The change in volume per atom and maximum gap near the Fermi level of point defects in crystals that contain selenium

For 8 point defects in crystals that contain selenium, the change in volume per atom and maximum gap near the Fermi level were calculated with PBE using the unnamed code and are given below.

```
crystal,crystal structure,defect,change in volume (%),max. gap near the Fermi level (eV)
Zn2SeS,P3m1,"25% I, +1% biaxial strain in the (0001) plane",3.712,1.26
Zn3CdTe2SeS,Cm,"Cl-doped, cell of 32 atoms",3.179,0.75
Zn3Cd3Se2S4,P3m1,"Cl-doped, cell of 36 atoms",1.897,0.95
KSbSe2,P2/c,"Te-doped, cell of 32 atoms",1.324,1.13
ZnCdSeS,P3m1,"Al-doped, cell of 36 atoms",1.240,0.56
PbSe,rock salt,"Cl-doped, cell of 32 atoms",0.335,0.23
Cd2SeS,Pm,"As-doped, cell of 32 atoms",-0.109,0.44
MgSeO4,Cmcm,"S-doped, cell of 36 atoms",-1.470,3.19
```

The maximum gap near the Fermi level varies without a discernible dependence on the change in volume per atom. For the 4 crystals that contain zinc, the change in volume per atom averages 2.507 %, compared with 0.020 % for the rest.